# Computed elastic constant C12, elastic constant C13, Poisson's ratio and density for a set of crystals of space group P4/mmm

For 14 crystals of space group P4/mmm, the elastic constant C12, elastic constant C13, Poisson's ratio and density were calculated with PET-MAD-S 1.6 using UPET, and the results are given below.

```
crystal     C12 (GPa)  C13 (GPa)  Poisson's ratio  density (g/cm³)
CsSnI2Br         4.02          7            0.288             4.31
PtPb3TeSe3      14.53         14            0.287             8.92
BaMg2Pb         20.40         24            0.285             5.10
LuGaIn2         40.75         42            0.271             9.06
HgPbSe2         45.61         29            0.302             8.76
LuIn2Si         50.69         46            0.303             8.43
TiAl2Cu         54.28        100            0.256             4.78
GeSnTeS         55.85          9            0.259             5.50
CrWO6           60.20         53            0.265             5.41
Al2SbAs         67.93         36            0.300             4.95
Na2TiMoO6       81.33         69            0.255             4.14
TaNb2Mo3        98.92        100            0.316            10.77
InPt6As        182.17        164            0.405            17.87
InPt6P         188.38        168            0.411            17.71
```

Among the listed crystals, the density of InPt6As is highest and that of Na2TiMoO6 is lowest, with 17.87 g/cm³ and 4.14 g/cm³ respectively. A tendency is seen for the Poisson's ratio to be higher where the density is higher. Against this tendency, the Poisson's ratio of GeSnTeS (0.259) is lower than that of CsSnI2Br (0.288), even though the density of GeSnTeS (5.50 g/cm³) is higher than that of CsSnI2Br (4.31 g/cm³). Averaged over the 3 crystals that contain platinum, the density is 14.83 g/cm³. For the other crystals the average is 6.47 g/cm³.